**Data on effective electron mass, transverse speed of sound and bulk modulus for crystals of space group P4/nmm**

Values of effective electron mass, transverse speed of sound and bulk modulus are given for 11 crystals of space group P4/nmm. All were calculated with PBE in VASP.

```
crystal  electron mass (mₑ)  transverse speed of sound (km/s)  bulk modulus (GPa)
ScInN2                0.322                               4.2                 177
YInN2                 0.286                               3.8                 154
LaOF                  1.252                               2.8                 105
LuHS                  0.354                               2.8                  92
Mg2TeSe               0.251                               2.7                  50
LaZnPO                0.255                               2.6                  73
BaZnPF                0.240                               2.4                  54
NaLaSO                0.390                               2.4                  57
NaLiTe                0.204                               2.0                  24
BaZnNF                0.310                               2.0                  70
NaAgTe                0.076                               1.5                  29
```

Of all entries, LaOF has the largest effective electron mass, 1.252 mₑ, and NaAgTe the smallest effective electron mass, 0.076 mₑ. Where the effective electron mass is larger, the bulk modulus is mostly higher as well. Against the trend, NaLaSO, although its effective electron mass (0.390 mₑ) is larger than that of YInN2 (0.286 mₑ), has a bulk modulus of 57 GPa, which is lower than the 154 GPa of YInN2. For the 3 entries that contain lanthanum, the mean effective electron mass is 0.632 mₑ, compared with 0.255 mₑ for all other entries.